Results for crystals of three elements: elastic constant C12, elastic constant C13 and transverse speed of sound

I used UPET 0.3.1 with PET-MAD-S 1.6 to calculate the elastic constant C12, elastic constant C13 and transverse speed of sound for 13 crystals of three elements. The table gives the values I obtained.

\begin{tabular}{lrrr}
\hline
crystal & C12 (GPa) & C13 (GPa) & transverse speed of sound (km/s) \\
\hline
Ca2BiCl (P3m1) & 16 & 19.6 & 1.1 \\
Ga3AlAs4 (P-4m2) & 22 & 46.4 & 2.9 \\
CaP2C (R-3m) & 22 & 32.7 & 1.9 \\
NaAgBr2 (P3m1) & 23 & 24.6 & 1.6 \\
HgCdTe2 (P3m1) & 32 & 24.6 & 1.4 \\
NaAgF2 (R-3m) & 40 & 52.0 & 1.4 \\
CsLuF4 (R-3m) & 49 & 35.2 & 2.1 \\
In2BiAs (P-4m2) & 51 & 40.0 & 1.5 \\
LiAg4Sb2 (R-3m) & 56 & 23.4 & 1.0 \\
AlB6P7 (R3m) & 56 & 62.3 & 6.4 \\
TiAl2Rh (P-6m2) & 83 & 104.0 & 3.1 \\
Mg4V2O9 (P-3c1) & 120 & 79.2 & 4.5 \\
TiTaN2 (P-6m2) & 166 & 97.3 & 4.3 \\
\hline
\end{tabular}

I found the highest transverse speed of sound for AlB6P7, at 6.4 km/s, while the lowest belongs to LiAg4Sb2, at 1.0 km/s. In general I found that a higher elastic constant C13 goes together with a higher transverse speed of sound, but not in every case.

For NaAgF2 and CaP2C, the relation is reversed. The elastic constant C13 of NaAgF2 is higher (52.0 GPa against 32.7 GPa), but its transverse speed of sound is lower (1.4 km/s against 1.9 km/s). Averaged over the 3 crystals that contain aluminium, the transverse speed of sound is 4.1 km/s. For the remaining crystals the average is 2.1 km/s.